The table below gives the maximum atomic spin moment, distance to the site's neighbours and change in volume per atom of 12 point defects in crystals that contain tin. I calculated all values with PBEsol in VASP 6.6.1.

| crystal | crystal structure | defect | max. spin moment of an atom (μB) | mean distance to neighbours (Å) | change in volume (%) |
|---|---|---|---|---|---|
| ZrMn2SnO6 | R3 | Bi-doped, cell of 40 atoms | 4.3 | 2.32 | 0.83 |
| SnC | P6_3mc | 6.25% V, +0.8% biaxial strain in the (0001) plane | 0.9 | 2.02 | -0.90 |
| SiGe2Sn3N8 | Pm | 16.7% V | 0.8 | 1.85 | -1.90 |
| ZnSnBi2O6 | R3 | Ti-doped, cell of 40 atoms | 0.7 | 2.09 | -2.15 |
| SnO2 | P4_2/mnm | Ir-doped, cell of 24 atoms | 0.6 | 2.01 | -1.33 |
| SnSiO4 | Pc | 12.5% N | 0.6 | 1.74 | 1.96 |
| Ba3Ti2SnO9 | Cmm2 | 5.56% N | 0.5 | 2.07 | 0.77 |
| Sr2ZrSnO6 | I4/m | 16.7% N | 0.5 | 2.10 | 2.04 |
| Ba2TiSnO6 | Fm-3m | 4.17% P | 0.3 | 2.29 | 3.91 |
| SiGeSn2O8 | C2 | Al-doped, cell of 24 atoms | 0.2 | 1.75 | 4.11 |
| Si4GeSnN8 | P1 | Al-doped, cell of 28 atoms | 0.1 | 1.93 | 1.30 |
| SnSO | P2_13 | Sc-doped, cell of 24 atoms | 0.1 | 2.09 | -0.85 |

Sorting the crystals by distance to the site's neighbours does not bring their maximum atomic spin moments into any recognizable pattern. The mean distance to the site's neighbours is 1.82 Å for the 4 crystals that contain silicon and 2.12 Å for the others.